Table of mean nearest-neighbour distance, density of states near the Fermi level and work function for films with (100) faces

Calculations with PBEsol in the unnamed code give the mean nearest-neighbour distance, density of states near the Fermi level and work function of the 11 films with (100) faces shown in the table.

| crystal | crystal structure | film | mean nearest-neighbour distance (Å) | DOS within 0.2 eV of the Fermi level (states/eV per atom) | work function (eV) |
|---|---|---|---|---|---|
| TiW(100) | Cmmm | 9.4 Å | 2.65 | 1.395 | 3.9 |
| ThGe2(100) | Cmmm | 8.0 Å | 2.75 | 0.819 | 4.0 |
| ZrTiSn2(100) | Pmn2_1 | 6.3 Å | 2.80 | 0.771 | 4.0 |
| LaRu2As2(100) | I4/mmm | 8.4 Å | 2.52 | 0.710 | 4.1 |
| TiTaSi2Ge2(100) | C2 | 8.5 Å | 2.56 | 0.587 | 4.3 |
| ZrTiSi2(100) | P2_1/m | 10.3 Å | 2.55 | 0.576 | 3.6 |
| YCuAuSi2(100) | – | 8 Å, Au at the surface | 2.46 | 0.465 | 4.4 |
| NiPdGe2(100) | Pmn2_1 | 5.3 Å | 2.35 | 0.440 | 4.4 |
| CuAu5Sn6(100) | C2/m | 19.8 Å | 2.73 | 0.399 | 4.6 |
| PdSi(100) | Pnma | 13.9 Å | 2.41 | 0.376 | 4.9 |
| CsAgF3(100) | I4/mcm | 12.6 Å | 2.25 | 0.218 | 6.2 |

The work function is largest for CsAgF3(100) and smallest for ZrTiSi2(100), at 6.2 eV and 3.6 eV respectively. The density of states near the Fermi level and the work function tend to run in opposite directions: where the density of states near the Fermi level is higher, the work function is usually smaller.

Compare ThGe2(100) and ZrTiSi2(100): the density of states near the Fermi level is 0.819 states/eV per atom for ThGe2(100) and 0.576 states/eV per atom for ZrTiSi2(100), so ThGe2(100) has the higher density of states near the Fermi level. Its work function, however, is larger: 4.0 eV against 3.6 eV. Split the table into the 4 crystals that contain titanium and the rest. The mean work function is 4.0 eV for the first group and 4.7 eV for the second.